This table gives calculated band gaps for 12 crystals that contain gallium. The method is LDA, and the calculations were done in Quantum ESPRESSO. Before these calculations, the structures had been relaxed with r2SCAN. The mean atomic mass comes from the formula alone, not from the calculations.

<table>
<tr><th>crystal</th><th>structure</th><th>mean atomic mass (u)</th><th>band gap (eV)</th></tr>
<tr><td>Ga2O3</td><td>R-3c</td><td>37.5</td><td>2.81</td></tr>
<tr><td>GaB2N3</td><td>P3m1</td><td>22.2</td><td>2.40</td></tr>
<tr><td>YAlGa2N4</td><td>I-4</td><td>38.9</td><td>2.00</td></tr>
<tr><td>Ga2TeS2</td><td>I4_1md</td><td>66.2</td><td>1.95</td></tr>
<tr><td>YScGa2N4</td><td>P4mm</td><td>41.2</td><td>0.42</td></tr>
<tr><td>YSc2GaN4</td><td>R-3m</td><td>38.1</td><td>0.40</td></tr>
<tr><td>GaCd2AgSe3S</td><td>Cm</td><td>83.9</td><td>0.30</td></tr>
<tr><td>Ga4SbAs3</td><td>P-43m</td><td>78.2</td><td>0.00</td></tr>
<tr><td>AlGaIn2Sb4</td><td>Pm</td><td>101.7</td><td>0.00</td></tr>
<tr><td>Al4GaCo5</td><td>P4/mmm</td><td>47.2</td><td>0.00</td></tr>
<tr><td>GaIn3N4</td><td>P3m1</td><td>58.8</td><td>0.00</td></tr>
<tr><td>GaIn3As4</td><td>Pmm2</td><td>89.2</td><td>0.00</td></tr>
</table>

The mean atomic mass alone does not settle the band gap. Ga2O3 and YSc2GaN4 are close in mean atomic mass (37.5 u, 38.1 u) yet differ clearly in band gap (2.81 eV, 0.40 eV). As a rule here, the band gap is smaller in crystals whose mean atomic mass is higher. GaCd2AgSe3S and Al4GaCo5 go against this. Although GaCd2AgSe3S has the higher mean atomic mass of the two (83.9 u and 47.2 u), its band gap of 0.30 eV is larger than the 0.00 eV of Al4GaCo5.